Here we turn to 14 crystals that contain lead. Their band gaps, as calculated with HSE06@PBE in GPAW, are listed in the table that follows. The starting point for these calculations was a set of structures already relaxed with PBE. Unlike the other columns, the mean atomic mass is not calculated but simply read off from the formula.

| crystal | structure | mean atomic mass (u) | band gap (eV) |
|---|---|---|---|
| MgSnPb4Se2S4 | Pm | 105 | 0.5 |
| Pb4TeS3 | Cc | 132 | 0.9 |
| Pb8Te7Se | C2/m | 164 | 1.1 |
| K2SnPbBr6 | P4/mmm | 88 | 1.6 |
| Sr2HfPbO6 | Pmm2 | 66 | 1.8 |
| Si2PbN4 | I-42d | 46 | 1.9 |
| SnPb2O4 | P4_2/mbc | 85 | 3.1 |
| HfSnPb2O6 | P4/mmm | 81 | 3.6 |
| NbInPb2O6 | Amm2 | 72 | 3.9 |
| CsPbF3 | I4/mcm | 79 | 4.2 |
| Ca2Hf3PbO9 | P4/mmm | 64 | 4.2 |
| CsPbF3 | Amm2 | 79 | 4.2 |
| CdPbF4 | R-3m | 66 | 4.6 |
| SrZr2PbO6 | Cm | 57 | 5.0 |

Of the crystals in the table, SrZr2PbO6 has the largest band gap, 5.0 eV, and MgSnPb4Se2S4 the smallest, 0.5 eV. In most cases, a crystal with a higher mean atomic mass has a smaller band gap, though this should be read as a tendency rather than a strict rule.

The tendency does not hold for CsPbF3 (I4/mcm) and Si2PbN4. With a higher mean atomic mass (79 u against 46 u), CsPbF3 (I4/mcm) still has a larger band gap (4.2 eV against 1.9 eV). Another case of this kind is HfSnPb2O6 set beside Sr2HfPbO6: the mean atomic mass of HfSnPb2O6 is higher (81 u versus 66 u), whereas its band gap is larger, 3.6 eV against 1.8 eV for Sr2HfPbO6. Among the crystals, 3 contain fluorine. Their band gap averages 4.3 eV, and that of the others averages 2.5 eV.